Calculated band gaps for crystals that contain cadmium

We calculate the band gaps of 8 crystals that contain cadmium with PBE+SOC in SIESTA 5.4.2 and collect the values in the table below. A relaxation with PBE provides the crystal structures used here. Unlike the other columns, the mean atomic mass follows directly from the formula.

| crystal | mean atomic mass (u) | band gap (eV) |
|---|---|---|
| Be2Cd3S5 (R3m) | 51.6 | 1.75 |
| Cd4SeS3 (R3m) | 78.1 | 0.70 |
| Zn2Cd3S5 (R3m) | 62.8 | 1.34 |
| Mg2Cd3S5 (R3m) | 54.6 | 1.73 |
| Cd2Bi (P6_3/mmc) | 144.6 | 0.00 |
| MgCd (P3m1) | 68.4 | 0.00 |
| InCdAgSb2 (Cmc2_1) | 115.7 | 0.00 |
| Ba3Cd2As4 (C2/m) | 104.1 | 0.00 |

In most pairs of crystals, the one with the larger band gap has the lower mean atomic mass. Cd4SeS3 breaks the pattern relative to MgCd. Its band gap is larger (0.70 eV against 0.00 eV), and still its mean atomic mass is higher (78.1 u against 68.4 u). Averaged over the 4 crystals that contain sulfur, the band gap is 1.38 eV. The remaining crystals average 0.00 eV.